For this exercise we calculated the density and volume per atom of 12 elemental crystals with PBE+SOC, using the unnamed plane-wave code, and collected the results in the table.

| crystal | density (g/cm³) | volume per atom (Å³) |
|---|---|---|
| C (P6_3/mmc) | 3.5 | 6 |
| Co (bcc) | 8.8 | 11 |
| Cu (hcp) | 8.8 | 12 |
| Cu (bcc) | 8.8 | 12 |
| Ag (fcc) | 10.1 | 18 |
| Ga (fcc) | 6.1 | 19 |
| As (bcc) | 6.5 | 19 |
| V (diamond) | 4.1 | 20 |
| Hf (hcp) | 13.2 | 22 |
| Cd (R-3m) | 8.2 | 23 |
| Y (fcc) | 4.5 | 32 |
| Ba (fcc) | 3.6 | 64 |

For these crystals, the density and the volume per atom appear to vary independently of each other. The density follows directly from two numbers: the mean atomic mass and the volume per atom. Their ratio, with mass in u and volume in Å³, times 1.6605 is the density in g/cm³. The density ranges from 3.5 g/cm³ for C to 13.2 g/cm³ for Hf.